# Crystals that contain selenium: band gaps

The following band gaps of 13 crystals that contain selenium come from calculations I ran in VASP with G0W0@r2SCAN. I took the structures from an earlier relaxation at the PBEsol level. Note on the table: the mean atomic mass is taken from the formula and is not a calculated quantity.

```
crystal,structure,band gap (eV),mean atomic mass (u)
Mg3Be2Se4S,I-4m2,4.4,43.89
Ca2MgSe3,Immm,4.0,56.90
Zn3SeS2,P6_3mc,3.1,56.54
ZnBeTeSe,P3m1,2.8,70.24
MgCdTeSe,P3m1,2.2,85.82
Be2Cd3Se4S,I-4m2,2.2,70.32
Y2Se3,P-3m1,2.1,82.95
Ga2HgSe2,C2/m,1.9,99.60
ZnCdTeSe,P3m1,1.8,96.09
ZnHgSeS,P3m1,1.2,94.25
CdPb3Te2Se2,R3m,0.9,143.39
SnPb3Te2Se2,R3m,0.6,144.18
ZnPb3Te2Se2,R3m,0.5,137.52
```

Where the mean atomic mass is higher, the band gap tends to be smaller. Ga2HgSe2 and ZnHgSeS go against this: Ga2HgSe2 has the higher mean atomic mass of the two (99.60 u against 94.25 u), yet its band gap is larger (1.9 eV against 1.2 eV).